### Band gap and effective electron mass computed for crystals of space group Cm

Below are band gap and effective electron mass of 10 crystals of space group Cm. All values were calculated in the unnamed plane-wave code with r2SCAN.

<table>
<tr><th>crystal</th><th>band gap (eV)</th><th>electron mass (mₑ)</th></tr>
<tr><td>Ga4In2As3P3</td><td>1.12</td><td>0.100</td></tr>
<tr><td>Cu2HgSiSeS3</td><td>0.59</td><td>0.152</td></tr>
<tr><td>Mg3Be2CdTe6</td><td>2.71</td><td>0.198</td></tr>
<tr><td>Na2Mg2SbP</td><td>0.84</td><td>0.165</td></tr>
<tr><td>La3LuO6</td><td>4.29</td><td>1.634</td></tr>
<tr><td>CuAg2Se3C3N3</td><td>2.03</td><td>0.470</td></tr>
<tr><td>ScAlGa4N6</td><td>2.84</td><td>0.233</td></tr>
<tr><td>Cu2AgC3S3N3</td><td>2.40</td><td>0.618</td></tr>
<tr><td>AlGa3GeSb2Te</td><td>0.59</td><td>0.134</td></tr>
<tr><td>ZnBe2CdTe2Se2</td><td>1.83</td><td>0.185</td></tr>
</table>

Where the effective electron mass is larger, the band gap is mostly larger as well. Cu2HgSiSeS3 is an exception: its effective electron mass is larger than that of Ga4In2As3P3 (0.152 mₑ against 0.100 mₑ), yet its band gap is smaller (0.59 eV against 1.12 eV). CuAg2Se3C3N3 and Mg3Be2CdTe6 also depart from the tendency: the effective electron mass of CuAg2Se3C3N3 is larger (0.470 mₑ against 0.198 mₑ), but its band gap is smaller (2.03 eV against 2.71 eV). At 1.634 mₑ, the effective electron mass of La3LuO6 is the largest effective electron mass in the table. At 0.100 mₑ, that of Ga4In2As3P3 is the smallest effective electron mass.